**Substitution energy and distance to the site's neighbours of point defects in crystals that contain selenium**

Calculated substitution energy and distance to the site's neighbours for 7 point defects in crystals that contain selenium follow. Method: PBEsol, program: SIESTA.

| crystal | crystal structure | defect | substitution energy (eV) | mean distance to neighbours (Å) |
|---|---|---|---|---|
| Cs2CdSe2O6 | R-3m | Al-doped, cell of 44 atoms | -1.70 | 1.984 |
| TaSn3Se8 | – | Nb-doped, sheet, cell of 24 atoms | -1.37 | 2.625 |
| Cu3PSe4 | Pmn2_1 | Si-doped, cell of 32 atoms | -1.31 | 2.317 |
| Pt3Se4S2 | – | Cl-doped, sheet, cell of 27 atoms | 0.32 | 2.605 |
| Cu2ZnSnSe4 | I-42m | Sb-doped, cell of 32 atoms | 1.06 | 2.711 |
| Pb4SeS3 | P4/mmm | P-doped, cell of 32 atoms | 1.94 | 2.932 |
| Zn6SeS5 | P3m1 | Br-doped, cell of 36 atoms | 2.16 | 2.631 |

In most pairs of crystals, the one with the higher substitution energy also has the larger distance to the site's neighbours. The tendency does not hold for Si-doped Cu3PSe4 and Nb-doped TaSn3Se8. Despite a higher substitution energy (-1.31 eV against -1.37 eV), Si-doped Cu3PSe4 has a smaller distance to the site's neighbours, 2.317 Å against 2.625 Å. The largest distance to the site's neighbours in the table belongs to P-doped Pb4SeS3 (2.932 Å), the smallest to Al-doped Cs2CdSe2O6 (1.984 Å). Defects are neutral, and the pure elements serve as the source and sink for exchanged atoms.